## Results for films with (100) faces: ionisation energy, minimum direct gap and electron affinity

Calculations with revPBE, performed in SIESTA 5.4.2, provide the ionisation energy, minimum direct gap and electron affinity of the 11 films with (100) faces tabulated below. The underlying structures are those obtained from an earlier relaxation with PBEsol.

| crystal | crystal structure | film | ionisation energy (eV) | minimum direct gap (eV) | electron affinity (eV) |
|---|---|---|---|---|---|
| TiWO4(100) | Imm2 | 4.0 Å | 4.11 | 0.6 | 3.667 |
| Pb4TeSe3(100) | C2/m | 7.1 Å | 4.90 | 0.5 | 4.577 |
| BaScIO2(100) | Cmcm | 12.1 Å | 5.64 | 1.9 | 3.799 |
| Si2GeC(100) | Pmn2_1 | 10.1 Å | 4.68 | 0.7 | 4.384 |
| HfO2(100) | P4_2/nmc | 8.9 Å | 4.80 | 3.5 | 1.349 |
| NaLiAsPN4(100) | I-4 | 9.9 Å | 4.20 | 1.3 | 2.910 |
| InHO2(100) | Pmn2_1 | 8.2 Å | 5.97 | 1.6 | 4.331 |
| Sr2HfSnO6(100) | I4/m | 5.7 Å | 4.85 | 3.3 | 1.721 |
| Ga2O3(100) | C2/m | 17.9 Å | 6.86 | 2.3 | 4.532 |
| ZrO2(100) | P2_1/c | 5.1 Å | 7.00 | 3.5 | 3.592 |
| HfSiO4(100) | P4/nbm | 5.0 Å | 7.25 | 4.6 | 2.647 |

The data suggest an inverse link between minimum direct gap and electron affinity, in the sense that a smaller electron affinity is mostly found together with a larger minimum direct gap. The trend does not hold for all pairs. The minimum direct gap of Ga2O3(100) is larger than that of TiWO4(100) (2.3 eV against 0.6 eV), but its electron affinity is larger (4.532 eV against 3.667 eV). The largest minimum direct gap in the table belongs to HfSiO4(100) (4.6 eV), whereas the smallest minimum direct gap is found for Pb4TeSe3(100) (0.5 eV). For the rest of the table the mean minimum direct gap is 1.6 eV, whereas for the 3 crystals that contain hafnium it is 3.8 eV.